### Yttrium-doped crystals: maximum gap near the Fermi level and change in volume per atom

For 13 yttrium-doped crystals, the maximum gap near the Fermi level and change in volume per atom were calculated with PBE, using VASP, and the results are collected in the table.

```
crystal     crystal structure                                                                defect  max. gap near the Fermi level (eV)  change in volume (%)
Sc3InN4                I4/mmm                                             Y-doped, cell of 32 atoms                                 0.6                 1.814
MgZn3Cd2O6                 R3                                             Y-doped, cell of 24 atoms                                 0.7                 1.016
HfSiC2                    R3m  Y-doped, +2.25% biaxial strain in the (0001) plane, cell of 28 atoms                                 1.0                 0.942
MgZn2O3                  P3m1  Y-doped, +0.75% biaxial strain in the (0001) plane, cell of 24 atoms                                 1.0                 2.505
Al2GaInN4                P3m1                                             Y-doped, cell of 32 atoms                                 1.4                 0.834
MgZnO2                   P3m1     Y-doped, −1% biaxial strain in the (0001) plane, cell of 36 atoms                                 1.6                 1.975
CaSc2SnO6                  R3                                             Y-doped, cell of 40 atoms                                 3.4                 1.556
KSrVO4                   Pnma                                             Y-doped, cell of 28 atoms                                 3.6                -1.363
Zr2SiGeO8                 I-4                                             Y-doped, cell of 24 atoms                                 3.9                 2.747
La2O3                   P-3m1                                             Y-doped, cell of 30 atoms                                 3.9                -1.435
CaCdF4                 P4/mmm                                             Y-doped, cell of 24 atoms                                 4.0                 3.392
Zr3HfO8                 P-42m                                             Y-doped, cell of 24 atoms                                 4.2                 1.894
LuF3                    P-3m1                                             Y-doped, cell of 36 atoms                                 7.5                 0.928
```

No crystal here exceeds Y-doped CaCdF4 in change in volume per atom, which reaches 3.392 %, and none falls below Y-doped La2O3, which comes to -1.435 %. Sorting by maximum gap near the Fermi level does not put the change in volume per atom values into any recognisable order.